## Values of distance to the site's neighbours and change in volume per atom in point defects in crystals that contain selenium

The table lists the distance to the site's neighbours and change in volume per atom of 10 point defects in crystals that contain selenium. All values come from calculations with CHGNet 0.3.0 in the chgnet package.

```
crystal     crystal structure                                              defect  mean distance to neighbours (Å)  change in volume (%)
GaCuSe2                 I-42d                                              10% Cd                             2.66                 1.877
HgAl2Se4                   C2       25% Sn, +3% biaxial strain in the (110) plane                             2.63                 2.485
Cd4Se3S                   R3m                          Ga-doped, cell of 32 atoms                             2.39                -1.387
Cu2ZnSnSe4                I-4                          Si-doped, cell of 32 atoms                             2.34                -2.215
GaCuSeS                    Cc  12.5% Cd, +0.75% biaxial strain in the (001) plane                             2.60                 2.374
Cd5Se2S3                  R3m                                            16.7% Cl                             2.85                 2.562
Cd3Se2S                  P3m1                                            8.33% Br                             2.94                 1.001
PdSe2                    Pa-3                          Cu-doped, cell of 24 atoms                             2.61                -0.113
Al2CdSe4             I4_1/amd                          Ag-doped, cell of 28 atoms                             2.63                -0.258
TaPbSe2                 P-6m2                                             11.1% W                             2.58                -0.186
```

As a rule, the change in volume per atom is larger where the distance to the site's neighbours is larger, with some exceptions. Cd3Se2S with 8.33% Br runs against this trend. Its distance to the site's neighbours is larger than that of HgAl2Se4 with 25% Sn (2.94 Å against 2.63 Å), yet its change in volume per atom is smaller (1.001 % against 2.485 %). The tendency fails for Ag-doped Al2CdSe4 and GaCuSeS with 12.5% Cd too. Here Ag-doped Al2CdSe4 has the larger distance to the site's neighbours, 2.63 Å against 2.60 Å, but its change in volume per atom (-0.258 %) is smaller than that of GaCuSeS with 12.5% Cd (2.374 %). The table places Cd5Se2S3 with 16.7% Cl at the top in change in volume per atom with 2.562 % and Si-doped Cu2ZnSnSe4 at the bottom with -2.215 %.